Electron affinity, ionisation energy and minimum direct gap in a set of films that contain selenium

For 7 films that contain selenium, the electron affinity, ionisation energy and minimum direct gap were calculated with PBE+D3(BJ) using GPAW 26.7.0, and the results are given below. The calculations used crystal structures that had been relaxed beforehand with r2SCAN.

| crystal | crystal structure | film | electron affinity (eV) | ionisation energy (eV) | minimum direct gap (eV) |
|---|---|---|---|---|---|
| TlCuSe2(110) | I-42d | 8.3 Å | 4.7 | 4.895 | 0.20 |
| CdSe(10-10) | wurtzite | 11.4 Å | 4.5 | 5.714 | 1.22 |
| Zn2CdSeS2(11-20) | P3m1 | 7.9 Å | 4.0 | 5.863 | 1.91 |
| Na4SeS(101) | P4/mmm | 11.5 Å | 1.7 | 3.993 | 2.26 |
| MgCdSe2(11-20) | R3m | 4.3 Å | 3.4 | 6.109 | 2.67 |
| MgSe(110) | zinc blende | 12.6 Å | 3.5 | 6.243 | 2.73 |
| BeSe(110) | zinc blende | 9.2 Å | 1.7 | 5.913 | 4.23 |

The minimum direct gap of BeSe(110), 4.23 eV, is the largest value in the table, and that of TlCuSe2(110), 0.20 eV, is the smallest. The minimum direct gap and the electron affinity tend to move in opposite directions: a larger minimum direct gap usually goes with a smaller electron affinity. The tendency does not hold for MgSe(110) and Na4SeS(101). Although the minimum direct gap of MgSe(110) is larger (2.73 eV against 2.26 eV), its electron affinity is larger (3.5 eV against 1.7 eV).